## Minimum direct gaps across crystals of space group P4/mmm that contain oxygen

This brief covers 7 crystals of space group P4/mmm that contain oxygen. The minimum direct gaps in the table come from my PBE calculations in SIESTA. The crystal structures were relaxed beforehand with r2SCAN. The column for mean atomic mass is derived from each formula, not computed.

```json
[
  {"crystal": "ScAlBi2O6", "mean atomic mass (u)": 59, "minimum direct gap (eV)": 1.0},
  {"crystal": "SrCaTi2O6", "mean atomic mass (u)": 32, "minimum direct gap (eV)": 2.1},
  {"crystal": "SrSn2PbO6", "mean atomic mass (u)": 63, "minimum direct gap (eV)": 2.0},
  {"crystal": "SrCaZr2O6", "mean atomic mass (u)": 41, "minimum direct gap (eV)": 3.6},
  {"crystal": "CsNb2BiO7", "mean atomic mass (u)": 58, "minimum direct gap (eV)": 2.0},
  {"crystal": "HfPbSO2", "mean atomic mass (u)": 90, "minimum direct gap (eV)": 1.5},
  {"crystal": "SrCaHf2O6", "mean atomic mass (u)": 58, "minimum direct gap (eV)": 4.0}
]
```

On the whole, a larger minimum direct gap mostly comes with a lower mean atomic mass here. Compare SrCaHf2O6 with SrCaTi2O6: SrCaHf2O6 has the larger minimum direct gap (4.0 eV versus 2.1 eV), but a mean atomic mass (58 u) that is higher than that of SrCaTi2O6 (32 u). Mean minimum direct gap: 3.2 eV for the 3 crystals that contain calcium, 1.6 eV for all others. Down the group, the minimum direct gap grows step by step: SrCaTi2O6 2.1 eV, SrCaZr2O6 3.6 eV, SrCaHf2O6 4.0 eV. For minimum direct gap, the range runs from 1.0 eV for ScAlBi2O6 up to 4.0 eV for SrCaHf2O6.